The table lists minimum direct gap and volume per atom for 12 crystals that contain nitrogen, calculated with MS2 in VASP. These results do not establish that all listed crystals can be made, and some of them exist only on paper.

\begin{tabular}{lrrr}
\hline
crystal & structure & minimum direct gap (eV) & volume per atom (Å³) \\
\hline
Ge3N4 & P6\_3/m & 2.11 & 12.686 \\
Sc3AlInN5 & R3m & 1.97 & 11.046 \\
ScGaN2 & Pmmn & 1.89 & 10.455 \\
GaN & NiAs type & 1.80 & 9.575 \\
ScInN2 & Pmmn & 2.24 & 12.013 \\
ScIn3N4 & Pm-3m & 0.88 & 12.329 \\
YScInN3 & Imm2 & 1.85 & 12.892 \\
ScIn3N4 & Pc & 0.82 & 15.381 \\
Si3N4 & I-43d & 4.69 & 9.525 \\
YSc8InN10 & P-1 & 1.18 & 11.894 \\
AlB2N3 & I-4m2 & 4.02 & 7.245 \\
YN & rock salt & 0.80 & 14.557 \\
\hline
\end{tabular}

In general, where the minimum direct gap is larger, the volume per atom is smaller. Compare Ge3N4 (minimum direct gap 2.11 eV, volume per atom 12.686 Å³) with GaN (minimum direct gap 1.80 eV, volume per atom 9.575 Å³). Here the crystal with the larger minimum direct gap has the larger volume per atom. The comparison of ScInN2 with ScGaN2 gives a further deviation. Although the minimum direct gap of ScInN2 is larger (2.24 eV against 1.89 eV), the volume per atom of ScInN2 is larger (12.013 Å³ against 10.455 Å³).